### Computed minimum direct gap and effective electron mass for crystals that contain magnesium

Listed here are 7 crystals that contain magnesium with their minimum direct gap and effective electron mass, calculated with revPBE in SIESTA 5.4.2. The structures used here had been relaxed with PBEsol.

```
crystal              minimum direct gap (eV)  electron mass (mₑ)
MgSiO3 (C2/m)                            4.9               0.441
MgSc4ZnO8 (F-43m)                        3.8               0.619
MgTa2O6 (P4_2/mnm)                       2.9               1.680
Mg2SiSnN4 (I-4)                          2.7               0.267
Mg4CdS5 (R3m)                            2.6               0.263
Mg3AlInO6 (R3m)                          1.9               0.374
Rb2LuYMg8Sb8 (C2/m)                      0.5               0.257
```

The largest effective electron mass in the table is that of MgTa2O6, 1.680 mₑ. The smallest is that of Rb2LuYMg8Sb8, 0.257 mₑ. There is a tendency for the effective electron mass to increase with the minimum direct gap. Compare MgSiO3 and MgTa2O6. The minimum direct gap is 4.9 eV for MgSiO3 and 2.9 eV for MgTa2O6. The effective electron mass of MgSiO3, 0.441 mₑ, is nevertheless smaller than that of MgTa2O6, 1.680 mₑ. For the 4 crystals that contain oxygen, the mean effective electron mass is 0.778 mₑ, against 0.262 mₑ for the rest.